**Crystals of three elements: minimum direct gap, effective hole mass and effective electron mass**

The table lists minimum direct gap, effective hole mass and effective electron mass for 14 crystals of three elements. All values were calculated at the AM05 level with VASP. All structures had been relaxed beforehand using r2SCAN.

| crystal | minimum direct gap (eV) | hole mass (mₑ) | electron mass (mₑ) |
|---|---|---|---|
| CaMoO4 (I4_1/a) | 3.38 | 2.16 | 2.6 |
| PaYO4 (I4_1/amd) | 3.09 | 1.11 | 2.2 |
| LiCu7O4 (C2/m) | 0.87 | 0.47 | 2.2 |
| NaCu7O4 (C2/m) | 0.84 | 1.04 | 1.6 |
| Li3SbS4 (I-43m) | 1.89 | 0.74 | 1.0 |
| YTaO4 (P2_1/c) | 2.72 | 3.51 | 0.6 |
| CaSeO4 (I4_1/a) | 3.68 | 6.44 | 0.6 |
| K3SbS4 (I-43m) | 2.34 | 1.59 | 0.5 |
| Ag3PS3 (R3c) | 1.70 | 0.59 | 0.4 |
| Ge4SnTe5 (Cm) | 0.49 | 0.19 | 0.2 |
| TlCu7O4 (C2/m) | 0.62 | 0.55 | 0.2 |
| HfSnS4 (Imma) | 0.40 | 0.70 | 0.2 |
| AlIn5P6 (Cm) | 0.92 | 0.17 | 0.1 |
| ZnCdSe2 (P-4m2) | 0.77 | 0.18 | 0.1 |

The largest minimum direct gap in the table is that of CaSeO4 (3.68 eV), the smallest that of HfSnS4 (0.40 eV). In most cases, the larger the minimum direct gap, the larger the effective hole mass. AlIn5P6 and HfSnS4 do not follow this tendency. The minimum direct gap of AlIn5P6 is larger (0.92 eV vs. 0.40 eV), yet its effective hole mass is smaller than that of HfSnS4 (0.17 mₑ vs. 0.70 mₑ).